Calculations with PBEsol in GPAW gave the formation energy and density of states near the Fermi level shown below for 14 crystals of space group Pmmm. No calculation is needed for the mean atomic mass, which follows from the formula.

```
crystal     formation energy (eV/atom)  mean atomic mass (u)  DOS within 0.2 eV of the Fermi level (states/eV per atom)
FeCoPdIr                          0.06                 103.4                                                       1.13
PdPt3                            -0.02                 172.9                                                       1.81
HfTaW2Si4                        -0.14                 104.9                                                       0.49
Zn4Cu2AuRh                       -0.22                  86.1                                                       0.34
Ti2ZnSn                          -0.30                  70.0                                                       0.77
Nb3Al5                           -0.31                  51.7                                                       0.52
HfTaSi2                          -0.40                 103.9                                                       0.50
TiNbV2Si4                        -0.43                  44.4                                                       0.68
ZrHf3Si4                         -0.56                  92.4                                                       0.44
ZrTiSiGe                         -0.59                  60.0                                                       0.52
TiTa2VC4                         -0.69                  63.6                                                       0.37
CdSnH3F3                         -0.94                  36.4                                                       0.12
Hf2TiNbN4                        -1.71                  69.2                                                       0.39
SrCaMn2O5                        -2.24                  35.3                                                       0.13
```

The extremes of formation energy are 0.06 eV/atom for FeCoPdIr and -2.24 eV/atom for SrCaMn2O5. Crystals with a higher mean atomic mass mostly have a higher formation energy as well. Compare Hf2TiNbN4 and TiNbV2Si4. The mean atomic mass is 69.2 u for Hf2TiNbN4 and 44.4 u for TiNbV2Si4, and the formation energy is -1.71 eV/atom for Hf2TiNbN4 and -0.43 eV/atom for TiNbV2Si4. The crystal with the higher mean atomic mass thus has the lower formation energy, against the tendency. The comparison of HfTaSi2 with Zn4Cu2AuRh gives another exception. The values of mean atomic mass are 103.9 u for HfTaSi2 and 86.1 u for Zn4Cu2AuRh, and those of formation energy are -0.40 eV/atom and -0.22 eV/atom. The mean atomic mass of HfTaSi2 is thus higher, while its formation energy is lower. The mean atomic mass of Ti2ZnSn, 70.0 u, is close to that of Hf2TiNbN4, 69.2 u. Their formation energies differ clearly: -0.30 eV/atom against -1.71 eV/atom.